Shear modulus, entropy at 298 K and linear thermal expansion coefficient at 300 K for crystals that contain sulfur

The table lists 10 crystals that contain sulfur with their shear modulus, entropy at 298 K and linear thermal expansion coefficient at 300 K, calculated with PET-OMAD-S in UPET 0.3.1.

| crystal | shear modulus (GPa) | entropy at 298 K (J/(K·mol of atoms)) | linear thermal expansion at 300 K (×10⁻⁶/K) |
|---|---|---|---|
| MgCdSeS (P3m1) | 14.2 | 35.5 | 3.9 |
| MgHgS2 (R3m) | 15.2 | 35.1 | 1.4 |
| Ba4TeS3 (Pm-3m) | 21.8 | 44.4 | 15.8 |
| BaS3 (P-42_1m) | 23.8 | 34.0 | 21.9 |
| RbYS2 (R-3m) | 27.2 | 34.9 | 17.0 |
| Na2LiY3S6 (C2/m) | 27.9 | 30.8 | 14.6 |
| Zn4Se3S (P-4m2) | 29.7 | 34.6 | 7.3 |
| Zn4SO3 (P-43m) | 32.8 | 24.8 | 4.7 |
| Y2SeS (P4/mmm) | 33.7 | 33.0 | 10.2 |
| Hf2SiGeS2 (P-4m2) | 80.4 | 28.0 | 8.4 |

The shear modulus ranges from 14.2 GPa for MgCdSeS to 80.4 GPa for Hf2SiGeS2. Crystals with a higher entropy at 298 K mostly have a lower shear modulus. An exception is Ba4TeS3: its entropy at 298 K is higher than that of MgCdSeS (44.4 J/(K·mol of atoms) against 35.5 J/(K·mol of atoms)), yet its shear modulus is higher (21.8 GPa against 14.2 GPa).